Each row holds one of 8 crystals of space group Cmmm that contain palladium, with its volume per atom, Fermi velocity and density as calculated by PBE in VASP 6.6.1.

| crystal | volume per atom (Å³) | mean Fermi velocity (×10⁵ m/s) | density (g/cm³) |
|---|---|---|---|
| CuPd3 | 14.582 | 3.183 | 10.9 |
| FeCoPd2 | 13.595 | 2.930 | 10.0 |
| Co2PdPt | 13.386 | 3.147 | 13.0 |
| CoNiPd2 | 13.284 | 2.433 | 10.3 |
| Fe3Pd | 12.923 | 3.428 | 8.8 |
| Fe2CoPd | 12.665 | 3.007 | 9.1 |
| Co3Pd | 12.173 | 2.719 | 9.7 |
| CoNi2Pd | 12.158 | 2.308 | 9.7 |

The volume per atom ranges from 12.158 Å³ for CoNi2Pd to 14.582 Å³ for CuPd3. Crystals with a larger volume per atom mostly have a higher density as well. The tendency does not hold for Fe3Pd and CoNi2Pd. Although Fe3Pd has a larger volume per atom (12.923 Å³, against 12.158 Å³ for CoNi2Pd), its density of 8.8 g/cm³ is lower than the 9.7 g/cm³ of CoNi2Pd. To obtain the density, divide the mean atomic mass (in u) by the volume per atom (in Å³) and multiply by 1.6605. The result is in g/cm³.